# Band gap, ionisation energy and electron affinity for a set of films with (11-20) faces

Using SIESTA with vdW-DF2, we obtained the band gap, ionisation energy and electron affinity of 12 films with (11-20) faces, listed below. The geometries used here come from earlier relaxations with PBE.

```
crystal          crystal structure   film  band gap (eV)  ionisation energy (eV)  electron affinity (eV)
MnCdTe2(11-20)                 R3m  6.9 Å            0.2                    4.72                    4.57
MgSnN2(11-20)                 P3m1  5.2 Å            0.2                    5.25                    5.00
ZnGeSeC(11-20)                 R3m  5.3 Å            0.3                    4.84                    4.53
Ga2SbAs(11-20)                P3m1  6.3 Å            0.5                    5.07                    4.57
B2PN(11-20)                    R3m  7.3 Å            0.6                    5.38                    4.77
ZnGeN2(11-20)                  R3m  6.4 Å            0.7                    5.93                    5.23
Ga2PN(11-20)                  P3m1  5.3 Å            0.9                    5.62                    4.74
Al5As3P2(11-20)                R3m  4.0 Å            2.3                    5.82                    3.52
LiNbO3(11-20)                  R3c  7.8 Å            3.0                    7.50                    4.54
Na3ICl2(11-20)               P-3m1  8.5 Å            3.2                    5.70                    2.49
K2HCl(11-20)                  R-3m  4.3 Å            3.5                    4.23                    0.74
KCaCO3F(11-20)               P-6m2  7.7 Å            3.8                    5.89                    2.12
```

For the 4 crystals that contain nitrogen, the band gap averages 0.6 eV. The other crystals average 2.1 eV. As a general tendency, the electron affinity is smaller in crystals whose band gap is larger. ZnGeN2(11-20) and MnCdTe2(11-20) go against this trend: ZnGeN2(11-20) has the larger band gap of the two (0.7 eV against 0.2 eV), yet its electron affinity is larger (5.23 eV against 4.57 eV). Ga2PN(11-20) and ZnGeSeC(11-20) do not follow the tendency either, since Ga2PN(11-20) has the larger band gap (0.9 eV vs. 0.3 eV) while its electron affinity is larger than that of ZnGeSeC(11-20) (4.74 eV vs. 4.53 eV).